### Crystals of the CsCl type that contain cadmium: density, formation energy and volume per atom

The table lists density, formation energy and volume per atom for 6 crystals of the CsCl type that contain cadmium, calculated with PET-MAD-S 1.6 in UPET.

| crystal | density (g/cm³) | formation energy (eV/atom) | volume per atom (Å³) |
|---|---|---|---|
| AlCd | 5.90 | 0.262 | 19.63 |
| CdCu | 9.30 | 0.048 | 15.70 |
| CdAg | 9.75 | -0.068 | 18.77 |
| CdAu | 13.64 | -0.203 | 18.83 |
| ScCd | 5.93 | -0.331 | 22.04 |
| LaCd | 6.93 | -0.371 | 30.09 |

The volume per atom ranges from 15.70 Å³ for CdCu to 30.09 Å³ for LaCd. As a rule, the entries with larger volumes per atom show lower formation energies. The trend breaks for AlCd and CdAg. Although the volume per atom of AlCd is larger, at 19.63 Å³ against 18.77 Å³, its formation energy of 0.262 eV/atom is higher than the -0.068 eV/atom of CdAg. Volume per atom down the group, one element varied: CdCu 15.70 Å³, CdAg 18.77 Å³, CdAu 18.83 Å³. Each step is an increase.